## Surface energy and mean nearest-neighbour distance of films with (100) faces

The table lists surface energy and mean nearest-neighbour distance for 6 films with (100) faces. All values were calculated with Tersoff in LAMMPS 22 Jul 2025.

| crystal | crystal structure | film | surface energy (J/m²) | mean nearest-neighbour distance (Å) |
|---|---|---|---|---|
| Si9C(100) | Imm2 | 7.3 Å | 1.25 | 2.124 |
| Si5C(100) | Imm2 | 7.1 Å | 1.25 | 2.001 |
| Si2C(100) | Imm2 | 6.4 Å | 1.65 | 1.922 |
| Si3C(100) | Fmm2 | 5.1 Å | 1.64 | 1.881 |
| SiC(100) | Pmma | 4.5 Å | 1.62 | 1.754 |
| SiO2(100) | P4_12_12 | 10.1 Å | 1.98 | 1.627 |

As a tendency, a larger mean nearest-neighbour distance goes with a lower surface energy. The tendency does not hold for Si2C(100) and SiC(100). Si2C(100) has a larger mean nearest-neighbour distance (1.922 Å vs. 1.754 Å). Its surface energy is nonetheless higher (1.65 J/m² vs. 1.62 J/m²).